For each of 6 crystals that contain tin, the table gives the formation energy and volume per atom as calculated with PBE in VASP 6.6.1.

| crystal | formation energy (eV/atom) | volume per atom (Å³) |
|---|---|---|
| NaLaSn2O6 (C2/m) | -2.03 | 18.16 |
| Tm4Mn4Sn7 (I4/mmm) | -0.35 | 21.65 |
| CuPdSn2 (P3m1) | -0.27 | 19.94 |
| LuCrSn4 (Cmmm) | -0.12 | 24.48 |
| GeSn (C2/m) | 0.14 | 23.83 |
| SnPb2C (P3m1) | 0.76 | 26.73 |

Where the volume per atom is larger, the formation energy is mostly higher too. Tm4Mn4Sn7 and CuPdSn2 run against this: Tm4Mn4Sn7 has the larger volume per atom (21.65 Å³ against 19.94 Å³), yet its formation energy is lower, -0.35 eV/atom against -0.27 eV/atom. SnPb2C has the highest formation energy (0.76 eV/atom), while NaLaSn2O6 has the lowest formation energy (-2.03 eV/atom).